Computed minimum direct gaps of crystals that contain arsenic

We run PBE+D3(BJ) calculations in ABINIT 10.8.3 on 8 crystals that contain arsenic and collect their minimum direct gaps in the table below. We don't compute the mean atomic mass. It follows directly from the chemical formula.

| crystal | minimum direct gap (eV) | mean atomic mass (u) |
|---|---|---|
| As2IBrO2 (P4mm) | 1.2 | 64.8 |
| SiAsCl (Ima2) | 1.1 | 46.2 |
| SrPbAsI (Pmm2) | 1.1 | 124.2 |
| Al3SbAs2 (P3m1) | 0.8 | 58.8 |
| As2Se3 (Pnma) | 0.7 | 77.4 |
| AlB5As6 (P-6m2) | 0.5 | 44.2 |
| B4AsN3 (P-6m2) | 0.3 | 20.0 |
| As2Te2Se (R-3m) | 0.2 | 96.8 |

If we scan the minimum direct gap column, As2IBrO2 comes out on top and As2Te2Se ends up at the bottom. We find no clear link between mean atomic mass and minimum direct gap across this table.